## Calculated band gap, electron affinity and ionisation energy of films with (010) faces

Consider the following 13 films with (010) faces. Their band gap, electron affinity and ionisation energy were calculated using SIESTA 5.4.2 at the PW91 level, and the results are given in the table. The crystal structures had been relaxed beforehand with PBEsol.

| crystal | crystal structure | film | band gap (eV) | electron affinity (eV) | ionisation energy (eV) |
|---|---|---|---|---|---|
| Li2NbSbO6(010) | Amm2 | 10.0 Å | 1.246 | 6.233 | 7.479 |
| V2O5(010) | Pmmn | 11.6 Å | 1.215 | 5.210 | 6.425 |
| Al2GaIn2As5(010) | Cm | 6.2 Å | 0.407 | 4.688 | 5.094 |
| Cu2GeS3(010) | Cc | 16.7 Å | 0.540 | 4.593 | 5.134 |
| LiAsSe2(010) | Cc | 13.5 Å | 0.668 | 4.489 | 5.157 |
| AlGaS3(010) | C2/m | 7.2 Å | 1.089 | 4.122 | 5.211 |
| GaInN2(010) | Pmc2_1 | 5.8 Å | 1.034 | 4.071 | 5.105 |
| MgZnO2(010) | C2/m | 4.5 Å | 0.193 | 3.853 | 4.046 |
| Ga2In2As3P(010) | Cm | 4.1 Å | 1.738 | 3.498 | 5.235 |
| RbHfAgTe3(010) | P2_1/m | 8.3 Å | 1.195 | 3.270 | 4.465 |
| Ba2LaTaO6(010) | C2/m | 9.1 Å | 2.344 | 2.500 | 4.843 |
| Sc2TiSiO7(010) | Cm | 4.3 Å | 3.181 | 1.900 | 5.081 |
| Y2ScGaN4(010) | Cm | 6.5 Å | 1.399 | 1.540 | 2.939 |

Crystals with a larger electron affinity tend, on the whole, to have a higher ionisation energy as well. Compare Al2GaIn2As5(010) with Ga2In2As3P(010). The electron affinity of Al2GaIn2As5(010) is larger (4.688 eV against 3.498 eV), while its ionisation energy is lower (5.094 eV against 5.235 eV). Likewise, MgZnO2(010) has a larger electron affinity than Sc2TiSiO7(010) (3.853 eV and 1.900 eV respectively), while its ionisation energy is lower (4.046 eV and 5.081 eV). At one end of the range of ionisation energies stands Li2NbSbO6(010), with 7.479 eV. At the other end is Y2ScGaN4(010), with 2.939 eV.